The band gap, mean nearest-neighbour distance and ionisation energy of single layers from calculation

For 12 single layers, the band gap, mean nearest-neighbour distance and ionisation energy were computed with the unnamed code using r2SCAN+D3(BJ). The values are collected in the table below.

\begin{tabular}{lrrr}
\hline
crystal & band gap (eV) & mean nearest-neighbour distance (Å) & ionisation energy (eV) \\
\hline
ThTe3 & 1.08 & 2.98 & 5.818 \\
In2Bi2Sb2Te9 & 0.51 & 2.97 & 5.246 \\
WMoTe4 & 1.16 & 2.72 & 4.933 \\
ZrHf2Se4S2 & 1.08 & 2.60 & 6.080 \\
HfSnSeS3 & 0.36 & 2.57 & 6.545 \\
SbSe2 & 1.36 & 2.50 & 5.246 \\
Al2Se5 & 1.82 & 2.41 & 5.699 \\
AlCl3 & 6.31 & 2.32 & 8.287 \\
MgPSe3 & 2.48 & 2.30 & 6.241 \\
SbS2 & 1.67 & 2.29 & 4.997 \\
WMoO4 & 1.25 & 2.02 & 6.738 \\
AgNO2 & 1.40 & 1.46 & 6.457 \\
\hline
\end{tabular}

Where the band gap is larger, the mean nearest-neighbour distance is usually smaller. Counter to this trend, the band gap of Al2Se5 (1.82 eV) is larger than that of WMoO4 (1.25 eV), and yet the mean nearest-neighbour distance of Al2Se5 (2.41 Å) is larger than that of WMoO4 (2.02 Å). Within this set, ThTe3 shows the largest mean nearest-neighbour distance and AgNO2 the smallest.